## Films with (110) faces: work function and surface energy

Values of work function and surface energy are given for 10 films with (110) faces. All were obtained from LDA calculations performed with Quantum ESPRESSO.

| crystal | crystal structure | film | work function (eV) | surface energy (J/m²) |
|---|---|---|---|---|
| MnCoNi2(110) | Pmmm | 3.9 Å | 5.25 | 2.652 |
| AlSb(110) | zinc blende | 6.5 Å | 5.15 | 0.736 |
| AlRu(110) | CsCl type | 4.2 Å | 5.01 | 2.770 |
| MnGa(110) | P4/mmm | 9.4 Å | 4.69 | 1.893 |
| Al2Ru(110) | antifluorite | 8.2 Å | 4.62 | 1.767 |
| TiMoSi4(110) | F222 | 6.0 Å | 4.50 | 2.742 |
| AuSn4(110) | Ccce | 8.5 Å | 4.35 | 0.597 |
| NbP(110) | I4_1md | 8.2 Å | 4.22 | 2.638 |
| HfC(110) | rock salt | 19.4 Å | 3.88 | 4.112 |
| LaAlGe(110) | I4_1md | 7.6 Å | 3.79 | 1.201 |

MnCoNi2(110) has the largest work function in the table, 5.25 eV. The smallest value, 3.79 eV, belongs to LaAlGe(110). In this table the surface energy and the work function show no clear relation.